### Computed volume per atom, minimum direct gap and effective electron mass for a set of crystals that contain hafnium

The table lists the calculated volume per atom, minimum direct gap and effective electron mass of 16 crystals that contain hafnium. All values were obtained with PBEsol in VASP.

| crystal | structure | volume per atom (Å³) | minimum direct gap (eV) | electron mass (mₑ) |
|---|---|---|---|---|
| Zr3HfO8 | P-43m | 10.94 | 4.2 | 1.185 |
| Hf4Ti2SiGeO16 | P-4m2 | 11.53 | 3.9 | 1.732 |
| Ba2SrHf3O9 | P4/mmm | 14.14 | 3.8 | 0.463 |
| K2MgHfO4 | C2/m | 13.37 | 3.8 | 0.754 |
| SrCaZrHfO6 | F-43m | 13.77 | 3.4 | 0.489 |
| HfSi3O8 | C2/m | 8.90 | 3.4 | 0.850 |
| SrHf2PbO6 | P-6m2 | 15.09 | 2.6 | 0.488 |
| HfZnAl2N4 | Pm | 11.84 | 2.4 | 0.320 |
| Sr2HfPbO6 | I4/m | 14.02 | 2.4 | 0.396 |
| Sc2Hf2O7 | Fd-3m | 11.77 | 2.1 | 0.644 |
| Hf2N2O | P-3m1 | 11.56 | 2.0 | 0.508 |
| Hf2GeSnO8 | Immm | 11.60 | 2.0 | 0.336 |
| HfGe3O8 | C2/m | 10.15 | 2.0 | 0.289 |
| HfGeO3 | cubic perovskite | 13.32 | 1.8 | 0.273 |
| Hf3SnO8 | P4/mmm | 10.66 | 1.8 | 0.359 |
| HfTiGe2O6 | P4/mmm | 12.39 | 1.6 | 0.256 |

Of all entries, Hf4Ti2SiGeO16 has the largest effective electron mass (1.732 mₑ) and HfTiGe2O6 the smallest effective electron mass (0.256 mₑ). In most cases, a larger minimum direct gap goes with a larger effective electron mass. Compared with Sc2Hf2O7, Ba2SrHf3O9 has a larger minimum direct gap (3.8 eV against 2.1 eV) but an effective electron mass that is smaller (0.463 mₑ against 0.644 mₑ). This pair runs against the tendency. Not all of these crystals are necessarily possible to make. Calculations of this type cannot decide that, and some exist only on paper.